# Computed minimum direct gap and mean nearest-neighbour distance for crystals that contain lutetium

The minimum direct gap and mean nearest-neighbour distance of 13 crystals that contain lutetium were computed at the PBEsol level with VASP. The table below gives the results. Unlike the other columns, the mean atomic mass came from the formula rather than from the calculations.

```
crystal             mean atomic mass (u)  minimum direct gap (eV)  mean nearest-neighbour distance (Å)
LuScF6 (P2/m)                         42                     4.92                                2.137
LiLuF4 (P2/c)                         43                     6.86                                1.965
LuTaSi2O8 (I-4m2)                     45                     3.77                                1.714
La4LuSc3O12 (P-1)                     53                     3.79                                2.153
LuNbO4 (C2/m)                         55                     3.60                                1.957
LaLu2AlO6 (Pmn2_1)                    61                     3.49                                1.985
Na3CaLuSe4 (P-43m)                    67                     2.54                                2.757
Lu3GaO6 (R3)                          69                     3.74                                2.067
LuTaO4 (Pnc2)                         70                     3.70                                1.960
LiLu4ScS8 (F-43m)                     72                     1.96                                2.500
LuYBi2O6 (P3m1)                       78                     2.13                                2.286
LuAgSeO (I4_1md)                      94                     2.01                                2.289
LuN (P6_3/mmc)                        94                     1.04                                2.236
```

Of all entries, LiLuF4 gave the largest minimum direct gap (6.86 eV) and LuN the smallest (1.04 eV). In general, the minimum direct gap was smaller where the mean atomic mass was higher. Lu3GaO6 and LuNbO4 went against this tendency. Lu3GaO6 had the higher mean atomic mass (69 u against 55 u), yet its minimum direct gap (3.74 eV) was larger than that of LuNbO4 (3.60 eV).